### Volume per atom, minimum optical phonon frequency and Young's modulus across crystals that contain tungsten, calculated values

Below are the volume per atom, minimum optical phonon frequency and Young's modulus for 8 crystals that contain tungsten. All values come from MACE-MPA-0 calculations that I ran in MACE.

\begin{tabular}{lrrrr}
\hline
crystal & structure & volume per atom (Å³) & min. optical phonon at Γ (cm⁻¹) & Young's modulus (GPa) \\
\hline
NaCrWS4 & P2/m & 20.205 & -107.22 & 54.8 \\
Nb5W & P2/m & 17.849 & 88.56 & 76.1 \\
AlW2 & P4\_2/mnm & 15.292 & 24.44 & 257.4 \\
MnCo4W3P4 & Pm & 11.757 & 93.10 & 275.9 \\
Ta3W3C4 & P3m1 & 12.266 & 21.29 & 296.6 \\
WMo & Cmme & 15.857 & 102.44 & 359.8 \\
Mn3W3B4 & Amm2 & 10.016 & 110.67 & 398.1 \\
W3MoC4 & Imm2 & 10.253 & 143.49 & 586.1 \\
\hline
\end{tabular}

In general, a higher Young's modulus goes with a smaller volume per atom in this set, with some exceptions. An example against the trend: WMo has a higher Young's modulus than MnCo4W3P4, 359.8 GPa compared with 275.9 GPa, and still a larger volume per atom, 15.857 Å³ compared with 11.757 Å³. Of all entries, NaCrWS4 shows the largest volume per atom (20.205 Å³), while Mn3W3B4 shows the smallest volume per atom (10.016 Å³). For the table of phonon frequencies, the convention I follow is that a negative number marks an imaginary frequency. An imaginary frequency indicates that this form of the structure is not stable.